Density and volume per atom of crystals of space group P6_3mc

The density and volume per atom of 16 crystals of space group P6_3mc were calculated with PET-OMat-S, using UPET 0.3.1, and are collected in the table.

<table>
<tr><th>crystal</th><th>density (g/cm³)</th><th>volume per atom (Å³)</th></tr>
<tr><td>TiGeO4</td><td>2.2</td><td>23.145</td></tr>
<tr><td>Na6ZnS4</td><td>2.3</td><td>21.986</td></tr>
<tr><td>SiC</td><td>3.2</td><td>10.492</td></tr>
<tr><td>VBC2</td><td>3.9</td><td>9.068</td></tr>
<tr><td>LiFeN</td><td>4.0</td><td>10.717</td></tr>
<tr><td>Al3InN4</td><td>4.4</td><td>11.814</td></tr>
<tr><td>CdS</td><td>4.6</td><td>26.151</td></tr>
<tr><td>ZnTe</td><td>5.4</td><td>29.546</td></tr>
<tr><td>GeC</td><td>5.8</td><td>12.203</td></tr>
<tr><td>CdCu2O3</td><td>6.0</td><td>13.276</td></tr>
<tr><td>Ga3InN4</td><td>6.2</td><td>12.750</td></tr>
<tr><td>GeSnC2</td><td>6.2</td><td>14.343</td></tr>
<tr><td>SnC</td><td>6.6</td><td>16.400</td></tr>
<tr><td>TaGaC2</td><td>8.4</td><td>13.578</td></tr>
<tr><td>MoN</td><td>9.0</td><td>10.112</td></tr>
<tr><td>LuAuGe</td><td>12.1</td><td>20.267</td></tr>
</table>

The smallest volume per atom in the table is that of VBC2 (9.068 Å³), and the largest volume per atom is that of ZnTe (29.546 Å³). The table reveals no consistent connection between volume per atom and density. The relation used throughout is that density equals the mean atomic mass over the volume per atom, where u and Å³ are converted to g/cm³ by the factor 1.6605. Along SiC 10.492 Å³, GeC 12.203 Å³, SnC 16.400 Å³, where one element descends its group in the periodic table, every step raises the volume per atom.